## Point defects in crystals that contain oxygen: maximum atomic spin moment and gap between filled and empty levels

The maximum atomic spin moment and gap between filled and empty levels shown here were obtained from SCAN+rVV10 calculations in VASP for 6 point defects in crystals that contain oxygen. Before these calculations, all structures had been relaxed with PBEsol.

| crystal | crystal structure | defect | max. spin moment of an atom (μB) | gap between filled and empty levels (eV) |
|---|---|---|---|---|
| BiFeO3 | R3c | As-doped, cell of 30 atoms | 4.0 | 0.0 |
| Ta2O5 | Pmmn | 25% Ce | 0.3 | 0.0 |
| Sr6HfO8 | Fm-3m | 12.5% Br | 0.0 | 0.2 |
| MgZnO2 | I-42d | Mg vacancy, +0.75% biaxial strain in the (001) plane, cell of 31 atoms | 0.4 | 0.3 |
| LaAlO3 | R-3c | As-doped, cell of 40 atoms | 0.3 | 0.3 |
| GeO2 | P4_12_12 | Br-doped, cell of 24 atoms | 0.3 | 0.8 |

I looked for a link between maximum atomic spin moment and gap between filled and empty levels but found none that was clear in these data. The largest maximum atomic spin moment in the table was found for As-doped BiFeO3, at 4.0 μB, while the smallest maximum atomic spin moment was that of Sr6HfO8 with 12.5% Br, at 0.0 μB.